Table of maximum atomic spin moments for crystals that contain oxygen

For 11 crystals that contain oxygen, I computed the maximum atomic spin moments with VASP 6.6.1 at the rev-vdW-DF2 level, and the results are collected in the following table. All structures had first been relaxed using r2SCAN. The mean atomic mass in the table is not a result of the calculations but follows from the chemical formula.

\begin{tabular}{lrrr}
\hline
crystal & structure & max. spin moment of an atom (μB) & mean atomic mass (u) \\
\hline
Ba2TaFeO6 & Fm-3m & 3.966 & 60.74 \\
VMnO3 & R3c & 3.773 & 30.78 \\
VCrO3 & R3c & 2.954 & 30.19 \\
Hf2NbVO8 & I-4 & 1.762 & 52.40 \\
ZrHfNbVO8 & I-4 & 1.750 & 45.13 \\
Zr2NbVO8 & I-4 & 1.747 & 37.86 \\
V3MoO8 & C2/m & 1.318 & 31.40 \\
VO2 & rutile & 1.030 & 27.65 \\
Ba2TaRuO6 & Fm-3m & 0.761 & 65.27 \\
Ba2TaRuO6 & P4/mmm & 0.580 & 65.27 \\
NiCu3O4 & Fmmm & 0.276 & 39.17 \\
\hline
\end{tabular}

Of the crystals in the table, Ba2TaFeO6 has the largest maximum atomic spin moment (3.966 μB) and NiCu3O4 the smallest (0.276 μB). No clear trend links the mean atomic masses in the table to the maximum atomic spin moments.